### Computed density of states near the Fermi level and maximum atomic spin moment for point defects in crystals that contain cobalt

The table below lists the density of states near the Fermi level and maximum atomic spin moment of 14 point defects in crystals that contain cobalt, all calculated with r2SCAN+rVV10 in the unnamed plane-wave code. The crystal structures had been relaxed with r2SCAN before these calculations.

```
crystal   crystal structure                                                       defect  DOS within 0.4 eV of the Fermi level (states/eV per atom)  max. spin moment of an atom (μB)
CoCu2Ag                P3m1                                                       25% Fe                                                      0.467                             3.177
TiCoF6                Fm-3m                                 Co vacancy, cell of 31 atoms                                                      0.257                             2.977
FeCo3                P4/mmm                                   Pt-doped, cell of 32 atoms                                                      0.747                             2.918
CoNi9Pd2             P4/mmm                                 Pd vacancy, cell of 47 atoms                                                      1.072                             2.130
Co5Ni4               I4/mmm                     far pair of Au dopants, cell of 27 atoms                                                      0.857                             1.992
Co                      hcp                                   Sb-doped, cell of 36 atoms                                                      0.820                             1.870
NbCo4Pt               F-43m                          Pt-on-Co antisite, cell of 24 atoms                                                      0.946                             1.856
Hf3NbCo8                R3m  Hf vacancy (next to 12 Co, 1 Hf and 3 Nb), cell of 35 atoms                                                      0.909                             1.518
Co2B                 I4/mcm                                                      12.5% P                                                      0.699                             1.469
TiCo              CsCl type                   close pair of Fe dopants, cell of 32 atoms                                                      0.574                             1.424
Co9Ge4B2              I-42m                             O interstitial, cell of 31 atoms                                                      0.495                             1.306
TaAlCo2             Heusler                                   Ir-doped, cell of 32 atoms                                                      0.201                             1.255
CoSi              CsCl type                                   In-doped, cell of 32 atoms                                                      0.507                             0.916
Co3Mo              P6_3/mmc                                   Nb-doped, cell of 24 atoms                                                      0.683                             0.785
```

No clear relation between the density of states near the Fermi level and the maximum atomic spin moment was seen in this table.